The table we put together listed the refractive index, minimum optical phonon frequency, density and maximum zone-centre phonon frequency without LO shift of 11 crystals of two elements, all calculated with r2SCAN+D4 in the unnamed plane-wave code.

| crystal | long-wavelength refractive index | min. optical phonon at Γ (cm⁻¹) | density (g/cm³) | max. phonon at Γ, no LO shift (cm⁻¹) |
|---|---|---|---|---|
| SiO2 (Pa-3) | 1.930 | 347.0 | 4.58 | 838.1 |
| AcCl3 (P6_3/m) | 1.806 | 66.0 | 4.84 | 247.2 |
| AcBr3 (P6_3/m) | 1.939 | 58.8 | 5.81 | 155.1 |
| CaCl2 (Pnnm) | 1.641 | 54.3 | 2.22 | 253.6 |
| GaSe (Pnnm) | 2.749 | 51.9 | 4.79 | 302.6 |
| CaBr2 (Pnnm) | 1.747 | 40.8 | 3.41 | 214.0 |
| CaF2 (Pnnm) | 1.424 | 37.0 | 2.75 | 439.2 |
| CaI2 (Pnnm) | 1.898 | 35.0 | 3.97 | 194.3 |
| SiSe2 (C222_1) | 2.453 | −31.1 | 3.67 | 462.7 |
| SiS2 (C222_1) | 2.216 | −45.5 | 2.17 | 569.2 |
| Li3N (P6/mmm) | 2.261 | −45.9 | 1.34 | 691.0 |

The highest density in the table belonged to AcBr3 (5.81 g/cm³), and the lowest density belonged to Li3N (1.34 g/cm³). We saw minimum optical phonon frequency follow density in the main, so that a higher density usually went with a higher minimum optical phonon frequency. An exception we marked was CaI2. Its density of 3.97 g/cm³ was higher than the 2.22 g/cm³ of CaCl2, but its minimum optical phonon frequency of 35.0 cm⁻¹ came out lower than the 54.3 cm⁻¹ of CaCl2. We wrote the imaginary phonon frequencies as negative numbers in the table. Wherever one showed up, it told us the structure was not stable as it stood.